## Computed elastic constant C13, transverse speed of sound and Poisson's ratio of selected crystals that contain carbon

Listed here are 7 crystals that contain carbon with their elastic constant C13, transverse speed of sound and Poisson's ratio. I obtained every value from PET-MAD-S 1.6 calculations run in UPET 0.3.1.

```
crystal            C13 (GPa)  transverse speed of sound (km/s)  Poisson's ratio
Nb4Ru2CN (P-3m1)      184.92                               2.6           0.3774
HfNb2C (P6_3/mmc)      96.73                               2.3           0.3588
HfWC (P3m1)           147.58                               2.7           0.2950
Ti2VCN2 (I4/mmm)      104.94                               5.2           0.2517
Ti4VC2N3 (R3m)        166.55                               5.5           0.2416
Sn5PbC6 (P3m1)         45.00                               3.3           0.2265
Si7PbC8 (P3m1)         59.38                               5.6           0.1937
```

At the top end of Poisson's ratio is Nb4Ru2CN with 0.3774. At the bottom end is Si7PbC8 with 0.1937. I see a general tendency for the transverse speed of sound to decrease as the Poisson's ratio increases. Nb4Ru2CN and HfNb2C go against this: Nb4Ru2CN has the higher Poisson's ratio of the two (0.3774 against 0.3588), yet its transverse speed of sound is higher (2.6 km/s against 2.3 km/s).